This entry lists 11 crystals that contain molybdenum together with their mean nearest-neighbour distance, Fermi velocity and formation energy, which I obtained from revPBE calculations in GPAW.

```json
[
  {"crystal": "TiTaMo2", "structure": "P4/mmm", "mean nearest-neighbour distance (Å)": 2.78, "mean Fermi velocity (×10⁵ m/s)": 4.30, "formation energy (eV/atom)": -0.0935},
  {"crystal": "ZrMoN2", "structure": "P-6m2", "mean nearest-neighbour distance (Å)": 2.21, "mean Fermi velocity (×10⁵ m/s)": 2.47, "formation energy (eV/atom)": -0.7015},
  {"crystal": "TiMoC", "structure": "P3m1", "mean nearest-neighbour distance (Å)": 2.13, "mean Fermi velocity (×10⁵ m/s)": 1.97, "formation energy (eV/atom)": -0.4912},
  {"crystal": "MoGe2", "structure": "I4/mmm", "mean nearest-neighbour distance (Å)": 2.70, "mean Fermi velocity (×10⁵ m/s)": 3.84, "formation energy (eV/atom)": -0.1304},
  {"crystal": "NbMo2", "structure": "P-3m1", "mean nearest-neighbour distance (Å)": 2.77, "mean Fermi velocity (×10⁵ m/s)": 7.21, "formation energy (eV/atom)": -0.0866},
  {"crystal": "TiTaMo2", "structure": "Heusler", "mean nearest-neighbour distance (Å)": 2.78, "mean Fermi velocity (×10⁵ m/s)": 4.74, "formation energy (eV/atom)": -0.1032},
  {"crystal": "HfMoC", "structure": "P3m1", "mean nearest-neighbour distance (Å)": 2.20, "mean Fermi velocity (×10⁵ m/s)": 2.07, "formation energy (eV/atom)": -0.4517},
  {"crystal": "TaMoCN", "structure": "P3m1", "mean nearest-neighbour distance (Å)": 2.19, "mean Fermi velocity (×10⁵ m/s)": 3.13, "formation energy (eV/atom)": -0.4037},
  {"crystal": "HfTaMo2", "structure": "P4/mmm", "mean nearest-neighbour distance (Å)": 2.83, "mean Fermi velocity (×10⁵ m/s)": 4.48, "formation energy (eV/atom)": -0.0672},
  {"crystal": "NiMoSi", "structure": "half-Heusler", "mean nearest-neighbour distance (Å)": 2.44, "mean Fermi velocity (×10⁵ m/s)": 1.88, "formation energy (eV/atom)": 0.0183},
  {"crystal": "Al2Mo", "structure": "I4/mmm", "mean nearest-neighbour distance (Å)": 2.70, "mean Fermi velocity (×10⁵ m/s)": 2.99, "formation energy (eV/atom)": -0.0930}
]
```

As a rule, a higher Fermi velocity goes with a larger mean nearest-neighbour distance in this table. TaMoCN does not fit this: its Fermi velocity is higher than that of NiMoSi (3.13 ×10⁵ m/s against 1.88 ×10⁵ m/s), yet its mean nearest-neighbour distance is smaller (2.19 Å against 2.44 Å). A further exception appears when I compare NbMo2 with HfTaMo2. NbMo2 has the higher Fermi velocity of the two, 7.21 ×10⁵ m/s against 4.48 ×10⁵ m/s, yet the mean nearest-neighbour distance of NbMo2 is smaller, with 2.77 Å against 2.83 Å for HfTaMo2. Averaged over the 3 crystals that contain carbon, the Fermi velocity is 2.39 ×10⁵ m/s. For the rest it is 3.99 ×10⁵ m/s.